# Calculated Debye temperature and bulk modulus of crystals that contain indium

The following table presents calculated values of the Debye temperature and bulk modulus for 9 crystals that contain indium. The calculations were performed in the unnamed plane-wave code with r2SCAN+rVV10.

```json
[
  {"crystal": "AlInBiAs", "structure": "R3m", "elastic Debye temperature (K)": 223.2, "bulk modulus (GPa)": 52.22},
  {"crystal": "In2SbP", "structure": "P3m1", "elastic Debye temperature (K)": 232.3, "bulk modulus (GPa)": 54.73},
  {"crystal": "In2CuAgSe4", "structure": "I-4", "elastic Debye temperature (K)": 195.3, "bulk modulus (GPa)": 59.63},
  {"crystal": "InCuSe2", "structure": "I-42d", "elastic Debye temperature (K)": 230.1, "bulk modulus (GPa)": 64.78},
  {"crystal": "In2AsP", "structure": "P3m1", "elastic Debye temperature (K)": 269.3, "bulk modulus (GPa)": 65.01},
  {"crystal": "GaInAs2", "structure": "P-4m2", "elastic Debye temperature (K)": 289.0, "bulk modulus (GPa)": 66.46},
  {"crystal": "GaInCu2Se4", "structure": "I-42m", "elastic Debye temperature (K)": 255.2, "bulk modulus (GPa)": 69.36},
  {"crystal": "InBO3", "structure": "R-3c", "elastic Debye temperature (K)": 572.8, "bulk modulus (GPa)": 179.40},
  {"crystal": "Al2Ga3InN6", "structure": "P31m", "elastic Debye temperature (K)": 644.6, "bulk modulus (GPa)": 193.97}
]
```

The bulk modulus ranges from 52.22 GPa for AlInBiAs to 193.97 GPa for Al2Ga3InN6. As a general tendency, rather than a rule, the crystals with a higher Debye temperature are also those with a higher bulk modulus. The tendency does not hold for AlInBiAs and In2CuAgSe4. The Debye temperature is 223.2 K for AlInBiAs and 195.3 K for In2CuAgSe4, but the bulk modulus of AlInBiAs, 52.22 GPa, is lower than the 59.63 GPa of In2CuAgSe4.